**Table of defect formation energy and maximum shift of a host atom, point defects in crystals that contain hafnium**

This memo covers 10 point defects in crystals that contain hafnium. For each, defect formation energy and maximum shift of a host atom were calculated with PET-OMat-S+D3(BJ), using UPET 0.3.1.

```
crystal    crystal structure                                               defect  defect formation energy (eV)  max. shift of a host atom (Å)
HfTi3O8                 C222                    Ti interstitial, cell of 37 atoms                        −0.687                          0.478
HfSnS4                  Imma  S vacancy (next to 1 Hf and 2 Sn), cell of 23 atoms                         1.664                          0.444
ZrHfSi2O8                I-4    Hf-on-Si antisite (site 2 of 2), cell of 24 atoms                        −1.015                          0.269
Hf3N4                  Fd-3m                    Hf interstitial, cell of 29 atoms                         7.987                          0.529
HfSeS                   P2/m                    Hf interstitial, cell of 25 atoms                        −1.119                          0.103
HfSnSe3S                P3m1                   S-on-Hf antisite, cell of 24 atoms                         5.303                          0.107
Hf3Se5S                 P3m1                          S vacancy, cell of 35 atoms                         4.198                          0.062
HfSn2SeS5               P3m1                    Hf interstitial, cell of 37 atoms                        −2.207                          0.341
HfO2                  P2_1/c            O vacancy (3-fold site), cell of 23 atoms                         1.248                          0.152
ZrHfSe2S2              P-3m1                     H interstitial, cell of 25 atoms                         0.528                          0.098
```

The Hf interstitial in Hf3N4 has the largest maximum shift of a host atom in the table, at 0.529 Å. The S vacancy in Hf3Se5S has the smallest, at 0.062 Å. There is no clear trend between the defect formation energy and the maximum shift of a host atom here. Mean maximum shift of a host atom: 0.142 Å for the 5 crystals that contain selenium, 0.374 Å for the rest.